### Crystals that contain yttrium: bulk modulus and Young's modulus

Calculations with SevenNet-0 in SevenNet supply the bulk modulus and Young's modulus of 9 crystals that contain yttrium, and these values make up the table below.

```
crystal     structure  bulk modulus (GPa)  Young's modulus (GPa)
YSc2N3          P-3m1               189.9                  260.8
YSc2AlInN5       C2/m               185.7                  236.8
YGa4N5           R-3m               226.8                  195.3
YAlGaN3          P2_1               148.2                  160.0
Y2TaNbO8           P2               127.5                  153.5
LaYTa2O8           C2               132.9                  146.5
YAlGa2O6           Cm               137.5                  115.0
YScAl2As4      I4/mmm                82.8                   73.5
Y2MgAlIr2        Pmma               109.9                   67.8
```

The bulk modulus ranges from 82.8 GPa for YScAl2As4 to 226.8 GPa for YGa4N5. In most cases, the crystals whose bulk modulus is higher are also those whose Young's modulus is higher. Consider, as a counterexample, YAlGa2O6 and Y2TaNbO8. The bulk modulus is 137.5 GPa for YAlGa2O6 and 127.5 GPa for Y2TaNbO8, whereas the Young's modulus is 115.0 GPa and 153.5 GPa, so the Young's modulus of YAlGa2O6 is lower despite its higher bulk modulus. The 4 crystals that contain nitrogen have a mean bulk modulus of 187.7 GPa, the others one of 118.1 GPa.